### Table of lattice parameter a and formation energy, crystals of space group Fm-3m that contain oxygen

The table lists lattice parameter a and formation energy for 20 crystals of space group Fm-3m that contain oxygen, calculated with r2SCAN in the unnamed plane-wave code. Atomic masses were taken from the formulas. They are not calculation output.

\begin{tabular}{lrrr}
\hline
crystal & mean atomic mass (u) & a (Å) & formation energy (eV/atom) \\
\hline
Ca2ZrSnO6 & 38.6 & 8.125 & -2.889 \\
Sr2ScNbO6 & 40.9 & 8.094 & -3.407 \\
Sr2TiSnO6 & 43.8 & 7.968 & -2.955 \\
KTi2BiO6 & 44.0 & 7.783 & -2.560 \\
Ba2TiSiO6 & 44.7 & 7.771 & -3.124 \\
SrCaSn2O6 & 46.1 & 8.077 & -2.387 \\
BaSrGe2O6 & 46.6 & 7.724 & -2.360 \\
Sr2ZrSnO6 & 48.1 & 8.204 & -3.023 \\
La2TiZnO6 & 48.7 & 7.860 & -3.185 \\
Sr2HfTiO6 & 49.8 & 8.020 & -3.533 \\
KLiTa2O6 & 50.4 & 7.922 & -2.848 \\
KZr2BiO6 & 52.7 & 8.270 & -2.643 \\
Ba2TiSnO6 & 53.7 & 8.124 & -2.941 \\
Ba2ZrNbO6 & 55.5 & 8.303 & -3.340 \\
Sr2HfSnO6 & 56.8 & 8.175 & -3.052 \\
ZrHfCd2O6 & 59.1 & 8.171 & -2.408 \\
Ba2TiPbO6 & 62.6 & 8.269 & -2.660 \\
Ba2ZrPbO6 & 66.9 & 8.483 & -2.766 \\
ScTaPb2O6 & 73.6 & 8.132 & -2.579 \\
Ba2TaBiO6 & 76.1 & 8.606 & -2.755 \\
\hline
\end{tabular}

As a rule, the lattice parameter a is larger in crystals whose mean atomic mass is higher. An exception: La2TiZnO6 has a higher mean atomic mass than Ca2ZrSnO6 (48.7 u, 38.6 u), while its lattice parameter a of 7.860 Å is smaller than the 8.125 Å of Ca2ZrSnO6.

Comparing BaSrGe2O6 with Sr2ScNbO6 gives a further exception. With 46.6 u, the mean atomic mass of BaSrGe2O6 is higher than the 40.9 u of Sr2ScNbO6, but the lattice parameter a of BaSrGe2O6 is smaller: 7.724 Å versus 8.094 Å. Ba2TaBiO6 has the largest lattice parameter a, 8.606 Å. BaSrGe2O6 has the smallest, 7.724 Å. In the series Sr2TiSnO6 7.968 Å, Sr2ZrSnO6 8.204 Å, Sr2HfSnO6 8.175 Å, lattice parameter a goes up at some steps and down at others. Mean lattice parameter a: 8.295 Å for the 3 crystals that contain lead, 8.070 Å for the rest.